The following values of density of states near the Fermi level, maximum atomic spin moment and work function for 6 films that contain chromium are calculated, not measured. The calculations used PBEsol as implemented in CP2K. The geometries come from an earlier relaxation with PBE.

| crystal | crystal structure | film | DOS within 0.2 eV of the Fermi level (states/eV per atom) | max. spin moment of an atom (μB) | work function (eV) |
|---|---|---|---|---|---|
| CrSb(10-10) | – | 10 Å, Sb at the surface | 0.4 | 3.732 | 4.848 |
| MnCrTe2(11-20) | R3m | 8.9 Å | 0.6 | 4.735 | 4.814 |
| Cr3Sb2As(10-10) | – | 10 Å, As at the surface | 0.5 | 3.694 | 4.753 |
| CrTe(10-10) | NiAs type | 3.6 Å | 0.4 | 4.379 | 4.569 |
| Cr3Sb2P(10-10) | – | 10 Å, P at the surface | 0.5 | 3.666 | 4.533 |
| Cr3GeSb2(10-10) | – | 10 Å, Ge at the surface | 0.7 | 3.455 | 4.441 |

The largest maximum atomic spin moment here belongs to MnCrTe2(11-20) (4.735 μB), and the smallest to Cr3GeSb2(10-10) (3.455 μB). There is a broad tendency for the work function and the maximum atomic spin moment to rise together, with some exceptions. CrSb(10-10) does not follow this pattern: its work function is larger than that of MnCrTe2(11-20) (4.848 eV against 4.814 eV), yet its maximum atomic spin moment is smaller (3.732 μB against 4.735 μB).